Calculations with PBEsol in the unnamed plane-wave code gave the electronic permittivity and elastic constant C12 of 10 crystals of space group I-42d. The table below shows the results.

```
crystal,electronic relative permittivity,C12 (GPa)
GeO2,2.821,-6
SnO2,3.031,2
NaAlTe2,5.930,21
NaGaS2,4.729,30
LiGaS2,5.040,31
LiYS2,4.460,32
MgCdTe2,6.906,33
ZnBeS2,5.784,67
AgBS2,8.086,92
MgGeN2,5.163,100
```

- AgBS2 has the highest electronic permittivity in the table (8.086). The lowest belongs to GeO2 (2.821).
- Most crystals with a higher elastic constant C12 also show a higher electronic permittivity.
- Compare LiYS2 and NaAlTe2. The elastic constant C12 is 32 GPa for LiYS2 and 21 GPa for NaAlTe2. The electronic permittivity is 4.460 for LiYS2 and 5.930 for NaAlTe2. So LiYS2 has the higher elastic constant C12 but the lower electronic permittivity.